## A table of band gap and volume per atom for crystals that contain nitrogen

Using GPAW with WC, the band gap and volume per atom were calculated for 10 crystals that contain nitrogen. The table below shows what came out. The mean atomic mass in the table comes from the formula of each crystal, not from the calculations.

```
crystal              mean atomic mass (u)  band gap (eV)  volume per atom (Å³)
MnN (rock salt)                        34           0.00                 8.387
GaN (rock salt)                        42           0.41                 9.576
ScBN2 (R3m)                            21           2.47                 9.783
Ga5InN6 (P2/m)                         46           0.00                10.071
AlN (wurtzite)                         20           4.09                10.516
YScGaN3 (P3m1)                         41           0.76                11.598
ZrN (rock salt)                        53           0.00                11.764
AlGaPN (I2_12_12_1)                    35           1.71                15.167
GaCd3N (Pm-3m)                         84           0.00                18.783
Ca2MgSbN (P4/mmm)                      48           0.00                20.324
```

In this table, a larger band gap mostly comes with a lower mean atomic mass. We should read this as a tendency, since not every pair of crystals follows it. GaN does not follow this pattern. Its band gap of 0.41 eV is larger than the 0.00 eV of MnN, yet its mean atomic mass, 42 u, is higher than that of MnN (34 u).